This brief covers 8 films that contain boron. Their electron affinity, band gap and mean nearest-neighbour distance, as listed in the table, were calculated with PBEsol in GPAW.

| crystal | crystal structure | film | electron affinity (eV) | band gap (eV) | mean nearest-neighbour distance (Å) |
|---|---|---|---|---|---|
| BP(110) | zinc blende | 8.0 Å | 5.23 | 0.45 | 1.9213 |
| B3AsP2(11-20) | P3m1 | 6.5 Å | 5.11 | 0.46 | 1.9309 |
| BAs(110) | zinc blende | 6.7 Å | 4.90 | 0.36 | 2.0229 |
| GaB2As3(110) | Cmc2_1 | 5.4 Å | 4.57 | 0.67 | 2.0946 |
| CuBS2(110) | I-42d | 5.3 Å | 4.57 | 1.09 | 1.9481 |
| InBAsP(11-20) | P3m1 | 7.4 Å | 4.19 | 0.71 | 2.1066 |
| GaInBAs3(11-20) | P3m1 | 3.9 Å | 3.93 | 1.47 | 2.2424 |
| AlBN2(11-20) | P3m1 | 10.0 Å | 2.44 | 2.63 | 1.5991 |

Among the crystals listed, BP(110) has the largest electron affinity (5.23 eV) and AlBN2(11-20) the smallest (2.44 eV). As a rule, though not without exception, the crystals with a larger band gap show a smaller electron affinity.

The tendency does not hold for BP(110) and BAs(110). Although BP(110) has a larger band gap (0.45 eV, against 0.36 eV for BAs(110)), its electron affinity of 5.23 eV is larger than the 4.90 eV of BAs(110). The 3 crystals that contain phosphorus have a mean electron affinity of 4.84 eV, compared with 4.08 eV for the rest.